# Calculated density of states near the Fermi level and Fermi velocity for crystals with the Heusler structure

Here are 9 crystals with the Heusler structure with their density of states near the Fermi level and Fermi velocity. The values were calculated with PBEsol, using FLEUR. The structures were not relaxed with the same method. That step had been done with PBE beforehand. I should add that the mean atomic mass was not calculated in the runs. You get it from the formula alone.

```
crystal  DOS within 0.2 eV of the Fermi level (states/eV per atom)  mean Fermi velocity (×10⁵ m/s)  mean atomic mass (u)
Ta2RuRe                                                       0.67                            4.48                162.29
LiSmHg2                                                       2.75                            1.45                139.62
TaWMo2                                                        0.46                            7.22                139.17
Zn2AgAu                                                       0.25                           14.03                108.90
ZrCu2Hg                                                       0.35                            5.56                104.73
Ti2RuRe                                                       0.74                            4.54                 95.75
Ti2MnOs                                                       0.67                            4.21                 85.23
ZrAlCu2                                                       0.33                            6.97                 61.32
MnGaCo2                                                       0.60                            2.00                 60.63
```

On the whole, the density of states near the Fermi level goes down as the Fermi velocity goes up: where the Fermi velocity is higher, the density of states near the Fermi level is mostly lower. An example that does not fit is Ti2RuRe, whose Fermi velocity of 4.54 ×10⁵ m/s is higher than the 2.00 ×10⁵ m/s of MnGaCo2, while its density of states near the Fermi level, at 0.74 states/eV per atom, is higher than the 0.60 states/eV per atom of MnGaCo2. The density of states near the Fermi level ranges from 0.25 states/eV per atom for Zn2AgAu up to 2.75 states/eV per atom for LiSmHg2.